The following table gives calculated values for the density of states near the Fermi level and work function of 6 films that contain zirconium. All values come from SCAN calculations performed in GPAW. The underlying structures are those obtained from an earlier relaxation with PBE.

| crystal | crystal structure | film | DOS within 0.2 eV of the Fermi level (states/eV per atom) | work function (eV) |
|---|---|---|---|---|
| ZrIr3(111) | – | 9 Å, Ir at the surface | 1.03 | 4.799 |
| ZrPtGe2(100) | Pmn2_1 | 8.2 Å | 0.47 | 4.197 |
| ZrHfC2(110) | P4/mmm | 9.4 Å | 0.13 | 4.092 |
| Zr2Cd3Ir3(111) | – | 9 Å, Cd at the surface | 0.44 | 4.330 |
| Zr3Pt2Si5(010) | – | 10 Å, Pt at the surface | 0.43 | 5.184 |
| ZrNi(001) | Cmcm | 10.2 Å | 0.77 | 3.977 |

The values of the density of states near the Fermi level and the work function vary independently of each other in this table, as far as can be seen. Among the crystals in the table, Zr3Pt2Si5(010) has the largest work function, at 5.184 eV, while ZrNi(001) has the smallest, at 3.977 eV.